### Crystals of space group P-4m2 that contain oxygen: volume per atom, band gap and density

Listed: volume per atom, band gap and density of 16 crystals of space group P-4m2 that contain oxygen, computed with PBEsol in VASP 6.6.1.

\begin{tabular}{lrrr}
\hline
crystal & volume per atom (Å³) & band gap (eV) & density (g/cm³) \\
\hline
CdCuO2 & 11.7 & 0.00 & 7.4 \\
Y2TaNbO8 & 14.6 & 1.92 & 5.5 \\
ZrTi2GeO8 & 10.1 & 1.82 & 5.3 \\
La2O3 & 18.1 & 2.17 & 6.0 \\
ZrHfSn2O8 & 14.0 & 3.21 & 6.3 \\
Hf2GeSnO8 & 27.1 & 3.97 & 3.4 \\
Zr2HfSnO8 & 11.2 & 2.53 & 7.5 \\
Cs2K3NaTeO2 & 34.8 & 0.21 & 3.0 \\
Hf2TiGeO8 & 10.3 & 1.44 & 8.1 \\
Hf2TiNbO8 & 10.4 & 0.00 & 8.3 \\
Zn3CdO4 & 12.8 & 0.17 & 6.0 \\
ZrNbGe2O8 & 10.5 & 0.00 & 6.0 \\
Y2Cr2S3O3 & 15.7 & 0.00 & 4.5 \\
Cs2K3LiTeO2 & 31.9 & 0.63 & 3.2 \\
Zr2NbGeO8 & 10.8 & 0.00 & 6.1 \\
Zr2HfVO8 & 10.5 & 0.00 & 7.1 \\
\hline
\end{tabular}

The density ranges from 3.0 g/cm³ for Cs2K3NaTeO2 to 8.3 g/cm³ for Hf2TiNbO8. A tendency is seen: as the volume per atom rises, the density mostly falls.

The trend is not followed by CdCuO2 and ZrTi2GeO8. The volume per atom of CdCuO2 is larger (11.7 Å³, against 10.1 Å³ for ZrTi2GeO8), while the density of CdCuO2, at 7.4 g/cm³, is higher than the 5.3 g/cm³ of ZrTi2GeO8. CdCuO2 is denser than ZrTi2GeO8, although its volume per atom is larger. This is explained by its heavier atoms: the mean atomic mass is 51.99 u for CdCuO2 against 32.30 u for ZrTi2GeO8. Density is mean atomic mass divided by volume per atom. With almost equal volume per atom, 10.4 Å³ for Hf2TiNbO8 and 10.5 Å³ for ZrNbGe2O8, the two still differ clearly in density (8.3 g/cm³ and 6.0 g/cm³). A mean density of 7.2 g/cm³ is found for the 3 crystals that contain titanium, against 5.5 g/cm³ for the rest.